Crystals that contain platinum: volume per atom, density of states near the Fermi level and Fermi velocity

This table lists the volume per atom, density of states near the Fermi level and Fermi velocity of 20 crystals that contain platinum. The values were calculated with PBEsol in VASP 6.6.1.

| crystal | structure | volume per atom (Å³) | DOS within 0.2 eV of the Fermi level (states/eV per atom) | mean Fermi velocity (×10⁵ m/s) |
|---|---|---|---|---|
| PdPtPbSb | P3m1 | 20.96 | 0.446 | 7.63 |
| PtSiPb | half-Heusler | 20.78 | 0.414 | 8.09 |
| CdPtSi | half-Heusler | 18.55 | 0.417 | 9.72 |
| HfPt2Sn | Heusler | 17.71 | 0.509 | 6.47 |
| LiSc2Pt | Heusler | 17.39 | 0.719 | 2.33 |
| LiCd2Pt | Heusler | 16.78 | 0.319 | 10.45 |
| ScTiPt2 | Amm2 | 16.73 | 0.769 | 3.21 |
| Pt2SeS | P4/mmm | 16.59 | 0.492 | 10.74 |
| GaCdAgPt | F-43m | 16.44 | 0.334 | 10.05 |
| ZnPtSi | half-Heusler | 16.18 | 0.386 | 10.16 |
| NbPtMo2 | P4/mmm | 15.67 | 1.004 | 5.19 |
| CuHgPt2 | Heusler | 15.39 | 0.251 | 7.80 |
| PdPt3 | Fm-3m | 15.02 | 0.957 | 4.65 |
| Pt3Ir | P-6m2 | 14.87 | 1.762 | 3.12 |
| Pd3Pt | R-3m | 14.63 | 1.967 | 3.04 |
| CuAgPt | P3m1 | 14.36 | 0.361 | 8.48 |
| TiCu2Pt | F-43m | 13.49 | 0.833 | 3.36 |
| NiPtRh2 | P3m1 | 13.31 | 1.925 | 2.60 |
| TiFeNiPt | P4mm | 13.14 | 0.812 | 2.89 |
| AlCu2Pt | P2/m | 13.04 | 0.332 | 6.62 |

The columns for Fermi velocity and density of states near the Fermi level show a trend. The density of states near the Fermi level mostly decreases as the Fermi velocity increases. Comparing Pt2SeS and CuHgPt2 shows an exception. The Fermi velocity is higher for Pt2SeS (10.74 ×10⁵ m/s) than for CuHgPt2 (7.80 ×10⁵ m/s). The density of states near the Fermi level, however, is higher for Pt2SeS (0.492 states/eV per atom) than for CuHgPt2 (0.251 states/eV per atom). Another case is CdPtSi compared with AlCu2Pt. Here CdPtSi has 9.72 ×10⁵ m/s for the Fermi velocity and AlCu2Pt has 6.62 ×10⁵ m/s. For the density of states near the Fermi level, the value of CdPtSi is 0.417 states/eV per atom and that of AlCu2Pt is 0.332 states/eV per atom. This means that CdPtSi has the higher Fermi velocity but a higher density of states near the Fermi level. The highest density of states near the Fermi level in the table belongs to Pd3Pt (1.967 states/eV per atom). The lowest density of states near the Fermi level belongs to CuHgPt2 (0.251 states/eV per atom).